Calculated longitudinal speed of sound, volume per atom and Debye temperature of crystals of space group Cmmm that contain palladium

The table below lists the longitudinal speed of sound, volume per atom and Debye temperature of 11 crystals of space group Cmmm that contain palladium, all calculated with PET-OMat-S in UPET.

```json
[
  {"crystal": "MnPd7", "longitudinal speed of sound (km/s)": 4.2, "volume per atom (Å³)": 15.16, "elastic Debye temperature (K)": 285.13},
  {"crystal": "CaZn4Pd", "longitudinal speed of sound (km/s)": 4.3, "volume per atom (Å³)": 17.82, "elastic Debye temperature (K)": 295.30},
  {"crystal": "Fe2CoPd", "longitudinal speed of sound (km/s)": 5.1, "volume per atom (Å³)": 12.72, "elastic Debye temperature (K)": 341.52},
  {"crystal": "CoNiPd2", "longitudinal speed of sound (km/s)": 4.9, "volume per atom (Å³)": 13.21, "elastic Debye temperature (K)": 378.10},
  {"crystal": "In3Ni2Pd", "longitudinal speed of sound (km/s)": 4.4, "volume per atom (Å³)": 18.73, "elastic Debye temperature (K)": 284.91},
  {"crystal": "Fe4Co3Pd", "longitudinal speed of sound (km/s)": 5.2, "volume per atom (Å³)": 12.13, "elastic Debye temperature (K)": 346.12},
  {"crystal": "FeCoPd2", "longitudinal speed of sound (km/s)": 4.8, "volume per atom (Å³)": 13.56, "elastic Debye temperature (K)": 380.47},
  {"crystal": "LaPd2Pt3", "longitudinal speed of sound (km/s)": 4.1, "volume per atom (Å³)": 18.91, "elastic Debye temperature (K)": 254.77},
  {"crystal": "CaZn3Pd2", "longitudinal speed of sound (km/s)": 4.4, "volume per atom (Å³)": 17.89, "elastic Debye temperature (K)": 295.81},
  {"crystal": "AlIn3Pd2", "longitudinal speed of sound (km/s)": 3.6, "volume per atom (Å³)": 21.38, "elastic Debye temperature (K)": 181.78},
  {"crystal": "Co2PdPt", "longitudinal speed of sound (km/s)": 4.6, "volume per atom (Å³)": 13.36, "elastic Debye temperature (K)": 363.05}
]
```

As a loose trend, the longitudinal speed of sound is lower in those crystals whose volume per atom is larger. The trend is not without exceptions. The volume per atom of In3Ni2Pd is larger than that of MnPd7, 18.73 Å³ compared with 15.16 Å³, but the longitudinal speed of sound of In3Ni2Pd is higher: 4.4 km/s against 4.2 km/s. If the table is split in two, the 5 crystals that contain cobalt average 13.00 Å³ in volume per atom, while the remaining ones average 18.32 Å³.